## Computed values of formation energy, density, shear modulus and volume per atom for crystals that contain nickel

The following table gives the calculated formation energy, density, shear modulus and volume per atom of 9 crystals that contain nickel. The calculations were carried out with PET-OMat-S in UPET 0.3.1.

```
crystal                 formation energy (eV/atom)  density (g/cm³)  shear modulus (GPa)  volume per atom (Å³)
Zn2NiAuGe2 (R3m)                           −0.1350             8.55                18.39                17.219
VNi3Si8 (Cmmm)                             −0.2348             4.53                36.77                13.808
CoNiPdWSi8 (R3m)                           −0.2027             6.04                49.93                14.497
Zr2InCoNi (Cmmm)                           −0.4561             8.00                54.44                17.220
Al4Ni4CuIr (Cm)                            −0.5825             8.07                55.48                12.315
CoNi2Cu3Rh2 (Fmm2)                          0.0851             9.78                61.90                12.151
Ni6MoSn (P2_1/m)                           −0.1297             9.52                70.82                12.355
Ni2Pd (P-3m1)                               0.0611             9.92                76.79                12.493
CoNi5CuPt (I2_12_12_1)                     −0.0085            10.96                82.15                11.577
```

Of all entries, the shear modulus of CoNi5CuPt is the highest, with 82.15 GPa. The shear modulus of Zn2NiAuGe2 is the lowest, with 18.39 GPa. The density tends to be higher where the shear modulus is higher. The tendency does not hold for CoNiPdWSi8 and Zn2NiAuGe2. Here CoNiPdWSi8 has the higher shear modulus (49.93 GPa, against 18.39 GPa for Zn2NiAuGe2), but its density, 6.04 g/cm³, is lower than the 8.55 g/cm³ found for Zn2NiAuGe2.